### Mean nearest-neighbour distance, density and effective electron mass in crystals of three elements, computed values

We ran RPBE calculations in SIESTA for 6 crystals of three elements. The table shows the resulting mean nearest-neighbour distance, density and effective electron mass.

\begin{tabular}{lrrr}
\hline
crystal & mean nearest-neighbour distance (Å) & density (g/cm³) & electron mass (mₑ) \\
\hline
Ba2I2O (Cmmm) & 3.12 & 4.77 & 0.7 \\
MgZnO2 (R-3m) & 2.16 & 4.93 & 0.3 \\
AuBS2 (I-42d) & 2.13 & 6.71 & 0.2 \\
AlIn3N4 (Cm) & 2.06 & 5.89 & 0.1 \\
Sc3AlO6 (R3) & 2.00 & 3.80 & 2.6 \\
B2PN (P3m1) & 1.71 & 3.07 & 0.4 \\
\hline
\end{tabular}

As a rule, a larger effective electron mass comes with a lower density. There may be exceptions. Not all crystals follow it. Ba2I2O has a larger effective electron mass than B2PN, 0.7 mₑ versus 0.4 mₑ. Its density, however, is higher: 4.77 g/cm³ versus 3.07 g/cm³. AuBS2 has the highest density in the table, with 6.71 g/cm³. B2PN has the lowest density, with 3.07 g/cm³.